The numbers below are calculated, not measured. They give distance to the site's neighbours and change in volume per atom for 10 point defects in crystals that contain germanium, from PBE runs in VASP 6.6.1.

| crystal | crystal structure | defect | mean distance to neighbours (Å) | change in volume (%) |
|---|---|---|---|---|
| Si5Ge3 | Cm | 16.7% Bi | 2.6975 | 4.49 |
| Si3Ge4Sn | Amm2 | 12.5% Bi, −2.4% biaxial strain in the (010) plane | 2.7043 | 4.14 |
| GeSn | wurtzite | 12.5% Sb | 2.8904 | 3.53 |
| Co8Si7Ge | R3 | 12.5% Ru | 2.6081 | 3.07 |
| Co4Si3Ge | R3 | Al-doped, cell of 32 atoms | 2.6166 | 2.20 |
| Si3Ge2C | P3m1 | 5.56% Sb | 2.6625 | 1.80 |
| Si11Ge | P-4m2 | 4.55% Al | 2.4508 | 1.12 |
| Mn3Ge | P6_3/mmc | Al-doped, cell of 24 atoms | 2.5926 | 0.25 |
| GeSn2C | R3m | 14.3% P | 2.5750 | -0.35 |
| SiGe3O8 | P2/m | 16.7% Al | 1.9003 | -0.48 |

- There is a rough trend. A larger distance to the site's neighbours mostly comes with a larger change in volume per atom.
- It doesn't hold for every pair. GeSn with 12.5% Sb has a distance to the site's neighbours of 2.8904 Å and Si5Ge3 with 16.7% Bi one of 2.6975 Å. Still, the change in volume per atom of GeSn with 12.5% Sb (3.53 %) is smaller than that of Si5Ge3 with 16.7% Bi (4.49 %).
- Likewise for Si3Ge2C with 5.56% Sb and Co8Si7Ge with 12.5% Ru. For Si3Ge2C with 5.56% Sb the distance to the site's neighbours is 2.6625 Å, for Co8Si7Ge with 12.5% Ru it is 2.6081 Å. So Si3Ge2C with 5.56% Sb has the larger distance to the site's neighbours. But the change in volume per atom of Si3Ge2C with 5.56% Sb (1.80 %) is smaller than that of Co8Si7Ge with 12.5% Ru (3.07 %).
- A similar distance to the site's neighbours doesn't mean a similar change in volume per atom. Co8Si7Ge with 12.5% Ru has 2.6081 Å and Al-doped Mn3Ge has 2.5926 Å, yet their changes in volume per atom are 3.07 % and 0.25 %.
- The change in volume per atom ranges from -0.48 % for SiGe3O8 with 16.7% Al to 4.49 % for Si5Ge3 with 16.7% Bi.